## Worked example: effective electron mass and band gap for crystals that contain germanium

This exercise uses calculated data for 17 crystals that contain germanium. The table gives effective electron mass and band gap, obtained with r2SCAN in VASP. The crystal structures were relaxed beforehand with rev-vdW-DF2. The calculations do not produce the mean atomic mass. That value is fixed by the composition of each crystal.

| crystal | structure | electron mass (mₑ) | mean atomic mass (u) | band gap (eV) |
|---|---|---|---|---|
| GeBi3SbTe7 | P3m1 | 0.12 | 143 | 0.508 |
| GeBi2Te4 | R-3m | 0.13 | 143 | 0.725 |
| GeBi3SbSe7 | P3m1 | 0.16 | 115 | 0.430 |
| GeSnTeSe | Pmc2_1 | 0.18 | 99 | 0.547 |
| ScGeSb3Te7 | P3m1 | 0.20 | 115 | 0.397 |
| ScGe2SbTe5 | P3m1 | 0.21 | 106 | 0.365 |
| Ge4Se3S | P-1 | 0.24 | 70 | 0.991 |
| GeBi3SbS7 | P3m1 | 0.25 | 87 | 0.760 |
| GeSn7O8 | Cm | 0.35 | 64 | 1.587 |
| MgGeO2 | Pm | 0.40 | 32 | 2.454 |
| Mg2GePbO4 | Cm | 0.47 | 49 | 1.717 |
| YGeSb3Te7 | P3m1 | 0.48 | 118 | 0.455 |
| GeSn4Se8S2 | P3m1 | 0.49 | 83 | 0.318 |
| Mg2GeSnO4 | Cm | 0.49 | 38 | 1.490 |
| Ge3SnO4 | Pm | 0.54 | 50 | 1.154 |
| Sc2Ge2O5 | P-3m1 | 0.61 | 35 | 1.148 |
| Ga2Ge2O5 | P-3m1 | 0.90 | 41 | 0.818 |

There is a general trend between the effective electron mass and the mean atomic mass. It is not strict, but a larger effective electron mass mostly means a lower mean atomic mass. An exception to the trend: YGeSb3Te7 has a larger effective electron mass than Ge4Se3S (0.48 mₑ against 0.24 mₑ), but a higher mean atomic mass (118 u against 70 u). Likewise, Ge3SnO4 does not follow the tendency when set beside MgGeO2. Its effective electron mass of 0.54 mₑ is larger than the 0.40 mₑ of MgGeO2. Its mean atomic mass of 50 u is nevertheless higher than the 32 u of MgGeO2.